# Computed transverse speed of sound, shear modulus and minimum direct gap across crystals that contain fluorine

Calculations with PBEsol in VASP give the transverse speed of sound, shear modulus and minimum direct gap shown here. The set holds 13 crystals that contain fluorine.

```
crystal	transverse speed of sound (km/s)	shear modulus (GPa)	minimum direct gap (eV)
BaGeF6 (R-3m)	2.304	26.1	5.797
RbCaF3 (cubic perovskite)	2.859	28.3	6.611
GaF3 (R-3c)	3.180	45.4	4.992
BaSnF6 (R-3m)	2.098	22.6	4.921
KZnF3 (cubic perovskite)	3.021	36.6	5.445
LuTeF (R-3m)	1.867	27.5	0.723
Cs2LiGaH4F2 (C2/m)	1.809	13.2	2.371
K3SF (Pm-3m)	2.655	15.8	2.438
CaSiF6 (Fm-3m)	3.389	28.4	7.494
BaSiF6 (R-3m)	2.480	27.7	7.640
SrF2 (fluorite)	2.814	34.5	6.973
RbCdF3 (cubic perovskite)	2.239	24.7	4.567
Rb2MgF4 (I4/mmm)	2.384	22.8	6.562
```

Of all the crystals here, CaSiF6 has the highest transverse speed of sound. Its value is 3.389 km/s. The lowest transverse speed of sound is that of Cs2LiGaH4F2, 1.809 km/s. In most cases, the transverse speed of sound is higher when the shear modulus is higher. This is a tendency, not a law.

Not every crystal fits. LuTeF has a higher shear modulus than K3SF (27.5 GPa against 15.8 GPa), but a lower transverse speed of sound (1.867 km/s against 2.655 km/s). In the series BaSiF6 2.480 km/s, BaGeF6 2.304 km/s, BaSnF6 2.098 km/s, only one element is replaced, down the same group. The transverse speed of sound drops step by step.